The table below gives the shear modulus, Poisson's ratio and elastic constant C13 of 8 crystals of three elements, calculated with PET-MAD-S 1.6 in UPET 0.3.1.

| crystal | shear modulus (GPa) | Poisson's ratio | C13 (GPa) |
|---|---|---|---|
| MgReN2 (P6_3/mmc) | 149.31 | 0.220 | 41.5 |
| Y2Al5N7 (R-3m) | 141.14 | 0.230 | 65.8 |
| Zr2GaSb3 (P-4m2) | 51.28 | 0.245 | 58.1 |
| ZnSnAs2 (I-42d) | 32.68 | 0.261 | 43.8 |
| AlGa2Sb3 (P3m1) | 27.33 | 0.267 | 25.8 |
| KYF4 (R-3m) | 30.08 | 0.274 | 29.6 |
| Al7Sb6As (R3m) | 28.08 | 0.274 | 28.2 |
| Pt5SnPb (P4/mmm) | 41.28 | 0.375 | 130.8 |

Crystals with a higher shear modulus tend, on the whole, to have a lower Poisson's ratio. Pt5SnPb and AlGa2Sb3 illustrate an exception: the shear modulus of Pt5SnPb (41.28 GPa) is higher than that of AlGa2Sb3 (27.33 GPa), but the Poisson's ratio of Pt5SnPb (0.375) is higher than that of AlGa2Sb3 (0.267).